For 7 crystals that contain indium we compute the basal-plane phonon-limited resistivity at 300 K, mean nearest-neighbour distance and basal-plane product of resistivity and mean free path with PBEsol, using the unnamed code, and collect the results in the table below.

| crystal | structure | basal-plane phonon-limited resistivity at 300 K (μΩ cm) | mean nearest-neighbour distance (Å) | basal-plane product of resistivity and mean free path (×10⁻¹⁶ Ω m²) |
|---|---|---|---|---|
| InCu5 | R32 | 4.5 | 2.58 | 9.2 |
| In3Ni2 | P-3m1 | 6.4 | 2.61 | 12.6 |
| InCuSn | R-3m | 8.3 | 2.71 | 10.3 |
| InAu3 | I4/mmm | 9.3 | 2.90 | 9.7 |
| In2Rh | I4/mcm | 10.8 | 2.75 | 8.0 |
| Ti2InW | P4/mmm | 30.8 | 2.76 | 13.3 |
| Zr2TiIn | P4/mmm | 37.6 | 3.01 | 10.6 |

- Among these crystals, Zr2TiIn has the largest mean nearest-neighbour distance, 3.01 Å, and InCu5 the smallest, 2.58 Å.
- On the whole, the basal-plane phonon-limited resistivity at 300 K grows with the mean nearest-neighbour distance, although the trend admits exceptions.
- InAu3 and In2Rh depart from the trend. With a mean nearest-neighbour distance of 2.90 Å, InAu3 exceeds In2Rh (2.75 Å), yet the basal-plane phonon-limited resistivity at 300 K of InAu3, 9.3 μΩ cm, is lower than that of In2Rh, 10.8 μΩ cm.
- The mean nearest-neighbour distance hardly separates In2Rh from Ti2InW (2.75 Å against 2.76 Å), but the basal-plane phonon-limited resistivity at 300 K does: 10.8 μΩ cm for In2Rh, 30.8 μΩ cm for Ti2InW.